**Data for crystals that contain cadmium: transverse speed of sound, band gap and shear modulus**

The table below lists the transverse speed of sound, band gap and shear modulus of 6 crystals that contain cadmium, as I calculated them with r2SCAN+rVV10 in the unnamed code.

| crystal | transverse speed of sound (km/s) | band gap (eV) | shear modulus (GPa) |
|---|---|---|---|
| Be3CdO4 (I-42m) | 4.14 | 3.64 | 83 |
| Al2CdS4 (spinel) | 3.15 | 2.97 | 36 |
| Cr3AlCd2S8 (R-3m) | 2.91 | 1.48 | 35 |
| Mg3Cd (Cu3Au type) | 2.24 | 0.00 | 18 |
| MgZnCd2O4 (Amm2) | 1.94 | 0.92 | 20 |
| Cd2TeSe (P3m1) | 1.53 | 0.64 | 13 |

Crystals with a larger band gap mostly have a higher shear modulus as well. I note Cd2TeSe and Mg3Cd as one departure from the rule. The band gap of Cd2TeSe (0.64 eV) is larger than that of Mg3Cd (0.00 eV), and still its shear modulus, 13 GPa, is lower than 18 GPa. The band gap ranges from 0.00 eV for Mg3Cd to 3.64 eV for Be3CdO4.